The 6 crystals that contain oxygen in the following table were each treated with LDA in VASP, and the table shows the calculated band gap and effective hole mass.

| crystal | band gap (eV) | hole mass (mₑ) |
|---|---|---|
| SiSe2O6 (P2_1/c) | 4.2 | 2.7 |
| V2MoO8 (Cmm2) | 0.5 | 1.8 |
| SrLi2TaNbO7 (P4/mmm) | 1.4 | 1.7 |
| GdAlO3 (P3m1) | 2.5 | 1.6 |
| YScAl2O6 (P-3m1) | 4.0 | 1.1 |
| AlInCu2O4 (P2/m) | 1.3 | 1.1 |

At the top of the range for band gap is SiSe2O6, with 4.2 eV. At the bottom is V2MoO8, with 0.5 eV. Knowing the band gap of a crystal in this table tells us little about its effective hole mass.

Band gaps calculated with LDA are usually smaller than measured ones.